**Band gap, electron affinity and ionisation energy of films that contain silicon**

Listed below are 6 films that contain silicon. Their band gap, electron affinity and ionisation energy were calculated in VASP 6.6.1 with optB86b-vdW. The structures used had been relaxed with PBE.

```
crystal     crystal structure                               film  band gap (eV)  electron affinity (eV)  ionisation energy (eV)
SiGe(110)         zinc blende                    9.9 Å, H-capped          1.135                    3.56                    4.69
Si4H(111)                   –   13 Å, H-capped, H at the surface          1.024                    3.91                    4.94
Si4Br(111)                  –  13 Å, H-capped, Br at the surface          0.850                    4.64                    5.49
Si4Cl(111)                  –  13 Å, H-capped, Cl at the surface          0.898                    4.96                    5.86
Si4F(111)                   –   13 Å, H-capped, F at the surface          0.867                    5.93                    6.80
SiO2(100)            P4_12_12                              7.6 Å          5.454                    2.75                    8.21
```

Band gap ranges from 0.850 eV for Si4Br(111) to 5.454 eV for SiO2(100). Where electron affinity is larger, band gap is mostly smaller. For Si4Cl(111) the electron affinity is larger than for Si4Br(111) (4.96 eV, 4.64 eV), but the band gap is larger (0.898 eV, 0.850 eV).